Calculations with MACE-MPA-0 in MACE gave the density and mean nearest-neighbour distance of 12 crystals that contain fluorine, which are collected in this table. The mean atomic mass in the table was not a result of the calculations but followed from the formula.

| crystal | density (g/cm³) | mean nearest-neighbour distance (Å) | mean atomic mass (u) |
|---|---|---|---|
| KBe2BO3F2 (R32) | 2.2 | 1.618 | 17 |
| NaAsF6 (Fm-3m) | 2.5 | 1.842 | 26 |
| CsBe2BO3F2 (R32) | 3.1 | 1.648 | 28 |
| ZrZnF6 (Fm-3m) | 3.3 | 2.043 | 34 |
| K4CrPtF12 (R-3m) | 3.3 | 2.159 | 35 |
| CsNaNiF6 (F-43m) | 3.5 | 2.087 | 37 |
| Rb2KScF6 (Fm-3m) | 3.1 | 2.336 | 37 |
| MgHgH3F (Amm2) | 5.4 | 1.956 | 41 |
| SrF2 (fluorite) | 4.1 | 2.547 | 42 |
| SnF2 (rutile) | 4.3 | 2.412 | 52 |
| VBiN2F2 (Cmmm) | 6.2 | 1.996 | 54 |
| Pb2ClOF (Cmme) | 7.2 | 2.551 | 97 |

Where the mean nearest-neighbour distance was larger, the mean atomic mass was usually higher too. One counterexample was Rb2KScF6, whose mean nearest-neighbour distance of 2.336 Å was larger than that of VBiN2F2, at 1.996 Å. Its mean atomic mass, 37 u, was nevertheless lower than the 54 u found for VBiN2F2.

Calculations of this kind did not show whether all of these crystals can be made, and some of them exist only on paper.